For 8 point defects in crystals that contain lithium, the gap between filled and empty levels and maximum atomic spin moment were calculated with HSEsol using VASP, and the results are collected in the table below. The crystal structures used in these calculations had previously been relaxed with PBEsol.

| crystal | crystal structure | defect | gap between filled and empty levels (eV) | max. spin moment of an atom (μB) |
|---|---|---|---|---|
| LiGaS2 | P3m1 | Li-on-Ga antisite, cell of 36 atoms | 0.554 | 0.5 |
| LiCoO2 | R-3m | H interstitial, cell of 29 atoms | 0.351 | 0.4 |
| LiH2N | I-4 | 25% C | 2.807 | 0.4 |
| Li3N | P6/mmm | Ni-doped, cell of 32 atoms | 0.530 | 0.9 |
| Li3Sb | Fm-3m | Sb vacancy, cell of 31 atoms | 0.000 | 0.0 |
| KLiSnN2 | P-4m2 | Ga-doped, cell of 30 atoms | 0.000 | 0.2 |
| Li2TaNbO6 | R3 | Pd-doped, cell of 40 atoms | 2.057 | 0.8 |
| LiAlS2 | P3m1 | S-on-Li antisite, cell of 36 atoms | 0.000 | 0.0 |

On the whole, the gap between filled and empty levels is larger where the maximum atomic spin moment is larger. Compared with LiH2N with 25% C, Ni-doped Li3N has the larger maximum atomic spin moment (0.9 μB against 0.4 μB) and nevertheless the smaller gap between filled and empty levels (0.530 eV against 2.807 eV), contrary to the tendency.